For 7 crystals that contain silicon, the table gives the formation energy and effective hole mass as calculated with LDA in VASP 6.6.1.

| crystal | structure | formation energy (eV/atom) | hole mass (mₑ) |
|---|---|---|---|
| ZrHfSiGeO8 | P-1 | -3.12 | 1.677 |
| SiCO4 | Cmmm | -1.36 | 1.377 |
| SiGe3O8 | Immm | -2.35 | 1.240 |
| Si2GeN4 | P2_1/m | -1.10 | 1.129 |
| Si5SnC6 | P3m1 | 0.00 | 0.624 |
| ZnCu2SiS4 | I-42m | -0.67 | 0.472 |
| ZrSi5N8 | Pm | -1.38 | 1.246 |

As a tendency, a lower formation energy is found together with a larger effective hole mass. Against this tendency, SiCO4 has a larger effective hole mass than SiGe3O8 (1.377 mₑ and 1.240 mₑ) and still a higher formation energy (-1.36 eV/atom and -2.35 eV/atom).